**Calculated minimum direct gap, effective hole mass and effective electron mass for crystals that contain sulfur**

For 18 crystals that contain sulfur we computed the minimum direct gap, effective hole mass and effective electron mass with LDA in GPAW, and the results are collected in the table. Before these calculations, the structures had already been relaxed with r2SCAN. The mean atomic mass is included for reference and is simply worked out from the formula of each crystal.

| crystal | structure | mean atomic mass (u) | minimum direct gap (eV) | hole mass (mₑ) | electron mass (mₑ) |
|---|---|---|---|---|---|
| Zn2BeS3 | P3m1 | 39.33 | 2.6 | 0.419 | 0.206 |
| Ca3SeS2 | P-6m2 | 43.89 | 2.5 | 0.686 | 0.593 |
| Na2GeS3 | Cmc2_1 | 35.80 | 2.3 | 1.293 | 0.382 |
| LiInS2 | I-42d | 46.47 | 2.0 | 0.546 | 0.276 |
| Mg3Zn3SeS5 | P3m1 | 42.36 | 1.6 | 0.419 | 0.186 |
| ZnPb3Se2S2 | P3m1 | 113.63 | 1.5 | 0.607 | 0.481 |
| Be3Cd3SeS5 | P3m1 | 50.29 | 1.4 | 0.511 | 0.210 |
| Y2BeP2S | P-6m2 | 46.81 | 1.3 | 0.445 | 0.590 |
| RbKS3 | Cmc2_1 | 44.15 | 1.3 | 2.666 | 0.605 |
| MgCd4S5 | I-4 | 63.42 | 1.2 | 0.335 | 0.138 |
| LuAlGa2S6 | R3 | 53.38 | 1.1 | 0.907 | 0.187 |
| Ge5Te4S | Cm | 90.56 | 0.7 | 0.337 | 0.231 |
| ZnBe5Cd3Hg3S12 | P31m | 59.76 | 0.7 | 0.331 | 0.136 |
| CaHgSO | P6_3mc | 72.18 | 0.7 | 0.349 | 0.154 |
| Ag2GeS3 | Cmc2_1 | 64.09 | 0.5 | 0.893 | 0.100 |
| Zn3HgSe2S2 | Cm | 77.35 | 0.5 | 0.206 | 0.071 |
| Zn2CdHg2S5 | Imm2 | 80.47 | 0.4 | 0.175 | 0.065 |
| Zn2BeHg3S6 | Cm | 77.83 | 0.3 | 0.175 | 0.069 |

There is a tendency in the table: a larger effective hole mass mostly comes with a larger effective electron mass. Compare Ag2GeS3 with Ge5Te4S. Although Ag2GeS3 has a larger effective hole mass (0.893 mₑ versus 0.337 mₑ), its effective electron mass is smaller (0.100 mₑ versus 0.231 mₑ).